Calculations with PBE in VASP 6.6.1 gave the density of states near the Fermi level and surface energy of the 16 films with (100) faces listed here.

| crystal | crystal structure | film | DOS within 0.2 eV of the Fermi level (states/eV per atom) | surface energy (J/m²) |
|---|---|---|---|---|
| Co4NiRh2(100) | Imm2 | 3.9 Å | 1.5 | 2.3 |
| YAlGe(100) | Cmcm | 4.1 Å | 0.4 | 1.1 |
| Ni2Rh3(100) | C2/m | 11.3 Å | 1.9 | 2.1 |
| Ru2SbP(100) | Pmn2_1 | 4.7 Å | 1.0 | 1.3 |
| SnSb(100) | I-4m2 | 6.1 Å | 0.5 | 0.2 |
| ZrTi2O(100) | Cmmm | 4.7 Å | 1.3 | 1.7 |
| Zr4CoAu(100) | I422 | 6.7 Å | 1.3 | 1.7 |
| YCoIrSi2(100) | I-4m2 | 4.0 Å | 0.8 | 2.0 |
| HfWO4(100) | Pmn2_1 | 7.6 Å | 0.3 | 1.4 |
| TaAl3(100) | I4/mmm | 5.8 Å | 0.6 | 2.0 |
| TiTaSi2(100) | Immm | 5.4 Å | 0.8 | 2.0 |
| AlNiPdBi(100) | Pmn2_1 | 6.3 Å | 0.6 | 0.9 |
| VNi2(100) | Immm | 6.3 Å | 1.2 | 2.6 |
| NiPdSi2(100) | Pmn2_1 | 10.1 Å | 0.4 | 1.5 |
| ZnCu2(100) | C2/m | 7.9 Å | 0.3 | 1.2 |
| ZrNiGe2(100) | Pmn2_1 | 7.9 Å | 0.5 | 1.2 |

The table showed a tendency for crystals of higher density of states near the Fermi level to have a higher surface energy. Not every crystal followed this tendency. AlNiPdBi(100), with a density of states near the Fermi level of 0.6 states/eV per atom, had a higher density of states near the Fermi level than HfWO4(100) (0.3 states/eV per atom), yet its surface energy of 0.9 J/m² was lower than the 1.4 J/m² of HfWO4(100).